Calculated band gap, elastic constant C44 and Poisson's ratio of crystals that contain cadmium

For 9 crystals that contain cadmium, the band gap, elastic constant C44 and Poisson's ratio were calculated with PBEsol in the unnamed code. The values are given below.

<table>
<tr><th>crystal</th><th>band gap (eV)</th><th>C44 (GPa)</th><th>Poisson's ratio</th></tr>
<tr><td>MgCdO2 (P4/nmm)</td><td>0.7</td><td>66</td><td>0.3049</td></tr>
<tr><td>Cd2SiSnP4 (I-4)</td><td>1.2</td><td>46</td><td>0.2967</td></tr>
<tr><td>Cd2BiSbO6 (R3)</td><td>1.7</td><td>32</td><td>0.3532</td></tr>
<tr><td>CdBiO3 (R3)</td><td>0.8</td><td>30</td><td>0.3572</td></tr>
<tr><td>CdSbO3 (R3)</td><td>1.3</td><td>28</td><td>0.3708</td></tr>
<tr><td>Mg2ZnCdO4 (P3m1)</td><td>0.8</td><td>26</td><td>0.3773</td></tr>
<tr><td>MgCdGe (half-Heusler)</td><td>0.0</td><td>22</td><td>0.3194</td></tr>
<tr><td>MgCd2O3 (P3m1)</td><td>0.0</td><td>19</td><td>0.4086</td></tr>
<tr><td>CdO (wurtzite)</td><td>0.0</td><td>18</td><td>0.4253</td></tr>
</table>

Crystals with a higher elastic constant C44 mostly have a lower Poisson's ratio. An exception is CdBiO3: its elastic constant C44 is higher than that of MgCdGe (30 GPa against 22 GPa), yet its Poisson's ratio is higher (0.3572 against 0.3194). MgCdO2 has the highest elastic constant C44 (66 GPa) and CdO the lowest elastic constant C44 (18 GPa).